**Comparison of crystals of space group P4/nmm by calculated density, formation energy and volume per atom**

The table reports density, formation energy and volume per atom for 14 crystals of space group P4/nmm. These values were not measured but calculated, with PET-MAD-S 1.6 in UPET 0.3.1. The mean atomic mass listed in the table is obtained from the formula alone, not from the calculations.

```
crystal,density (g/cm³),mean atomic mass (u),formation energy (eV/atom),volume per atom (Å³)
VN,6.25,32,-1.202,8.622
CsNaS,3.48,63,-1.319,29.905
CsNaSe,3.39,78,-0.979,38.392
WS3,4.11,70,-0.146,28.276
CsNaTe,3.91,94,-1.258,40.110
TaPd,14.57,144,-0.371,16.370
TiCu,6.54,56,-0.153,14.138
BaZnNF,6.09,59,-1.750,16.061
LaPd2Sb2,8.63,119,-0.948,22.913
SrGeN2,5.63,47,-0.577,13.894
Zn2SeS,5.73,60,-0.618,17.526
LaSbTe,6.79,129,-1.504,31.644
YInPt2Sb,10.52,143,-0.741,22.591
RbZnBi,6.01,120,-0.361,33.122
```

For the crystals considered here, volume per atom and formation energy vary largely independently of each other.